## Values of volume per atom, density of states near the Fermi level and minimum optical phonon frequency for crystals of space group P6/mmm

This table gives calculated volume per atom, density of states near the Fermi level and minimum optical phonon frequency for 6 crystals of space group P6/mmm. The calculations used PBE and were run in VASP 6.6.1.

<table>
<tr><th>crystal</th><th>volume per atom (Å³)</th><th>DOS within 0.2 eV of the Fermi level (states/eV per atom)</th><th>min. optical phonon at Γ (cm⁻¹)</th></tr>
<tr><td>Ta</td><td>18.644</td><td>1.1</td><td>-105.68</td></tr>
<tr><td>BaSi2</td><td>25.617</td><td>0.6</td><td>-36.26</td></tr>
<tr><td>CaLi5</td><td>24.349</td><td>0.6</td><td>-53.12</td></tr>
<tr><td>Zn</td><td>15.652</td><td>0.3</td><td>-41.43</td></tr>
<tr><td>LiC6</td><td>8.642</td><td>0.2</td><td>193.60</td></tr>
<tr><td>Hg</td><td>30.160</td><td>0.1</td><td>11.65</td></tr>
</table>

- Across the table, the density of states near the Fermi level is usually lower where the minimum optical phonon frequency is higher.
- Compared with Zn, BaSi2 has a higher minimum optical phonon frequency (-36.26 cm⁻¹ versus -41.43 cm⁻¹) but a higher density of states near the Fermi level (0.6 states/eV per atom versus 0.3 states/eV per atom), contrary to the general pattern.
- At 193.60 cm⁻¹, LiC6 has the highest minimum optical phonon frequency in the table, and Ta, at -105.68 cm⁻¹, has the lowest.

By convention, imaginary phonon frequencies are listed in the table as negative numbers. A structure with such a frequency is not stable in this form.